Crystals that contain oxygen: minimum direct gaps

In this exercise we look at 16 crystals that contain oxygen. Their minimum direct gaps were calculated with G0W0@LDA, using ABINIT, and are listed in the table. Before these calculations, the structures had been relaxed with another method, PBEsol. The mean atomic mass follows from the chemical formula alone and did not need any calculation.

```
crystal	structure	minimum direct gap (eV)	mean atomic mass (u)
TiO2	P4_2/nmc	3.918	26.62
TiO2	P4_2/mnm	3.271	26.62
MgZnO2	P-6m2	4.123	30.42
ZrSiO4	Cmmm	3.392	30.55
SnSiO4	I-4	6.382	35.13
CaZrO3	P4mm	5.666	35.86
ZrO2	P4_2/mnm	5.344	41.07
SrZrO3	P4mm	5.640	45.37
BaTiO3	cubic perovskite	3.282	46.64
SrHfO3	P4mm	6.164	62.82
HfO2	P4_2/mnm	5.883	70.16
HfO2	fluorite	5.618	70.16
HfO2	P4_2/nmc	6.596	70.16
Sr3TeO2	P-3m1	0.982	70.41
CsCuO	Cmcm	2.021	70.82
CsAuO	Cmcm	2.649	115.29
```

Sorting by mean atomic mass does not bring the minimum direct gap into any recognisable order for this set. For the minimum direct gap, the extremes are HfO2 (P4_2/nmc) at 6.596 eV and Sr3TeO2 at 0.982 eV.

HfO2 (P4_2/nmc) and Sr3TeO2 have nearly the same mean atomic mass (70.16 u and 70.41 u), but clearly different values of minimum direct gap: 6.596 eV and 0.982 eV. Grouping the crystals helps here: the 4 that contain hafnium have a mean minimum direct gap of 6.065 eV, the rest a mean of 3.889 eV.